Calculated density and effective electron mass of 12 crystals of space group R-3 that contain fluorine (r2SCAN, the unnamed code).

```
crystal  density (g/cm³)  electron mass (mₑ)
MnCoF6               4.0                3.51
RbBiF6               5.1                1.16
KAsF6                3.4                0.89
TlAsF6               5.4                0.88
CsAsF6               3.9                0.87
RbAsF6               3.8                0.86
MoBiF6               5.4                0.83
RbSbF6               4.1                0.82
MgHfF6               4.2                0.62
HfZnF6               5.1                0.57
RbPF6                3.4                0.57
GaInF6               4.8                0.51
```

The effective electron mass ranges from 0.51 mₑ for GaInF6 to 3.51 mₑ for MnCoF6. These entries show no clear dependence of the effective electron mass on the density. Moving one element down its group does not shift the effective electron mass in one direction: RbPF6 0.57 mₑ, RbAsF6 0.86 mₑ, RbSbF6 0.82 mₑ, RbBiF6 1.16 mₑ.